The table below gives the shear modulus, transverse speed of sound and bulk modulus of 13 crystals that contain lead. All values come from PBEsol calculations carried out in VASP 6.6.1.

```
crystal,structure,shear modulus (GPa),transverse speed of sound (km/s),bulk modulus (GPa)
GePb3Se4,Pm-3m,32.6,2.04,59.0
WPb2,P6_222,38.2,1.58,109.4
SnPb3Te4,Cmmm,28.3,1.89,45.4
Ca3PbO,Pm-3m,48.0,3.03,57.1
LiPb,P4/mmm,14.7,1.34,36.3
NaPbO2,P4/mmm,56.2,2.66,103.5
Ca2Pb,antifluorite,20.3,2.13,30.8
SnPb4Se5,I4/mmm,30.2,1.95,53.7
CaPbSe2,P4/mmm,29.8,2.19,53.4
Pb2HN,R-3m,28.2,1.63,58.1
BaPb,Cmcm,14.1,1.40,28.2
Pb4TeSe3,Pm-3m,28.3,1.84,50.9
Ba3PbTe4,Pm-3m,17.5,1.73,34.0
```

Among these crystals, Ca3PbO has the highest transverse speed of sound, 3.03 km/s, and LiPb the lowest, 1.34 km/s. A higher transverse speed of sound tends to go with a higher shear modulus in this table. Compare Ca2Pb with WPb2. The transverse speed of sound of Ca2Pb is higher (2.13 km/s against 1.58 km/s), while its shear modulus is lower (20.3 GPa against 38.2 GPa). Averaged over the 3 crystals that contain calcium, the transverse speed of sound is 2.45 km/s. For the rest of the table it is 1.81 km/s.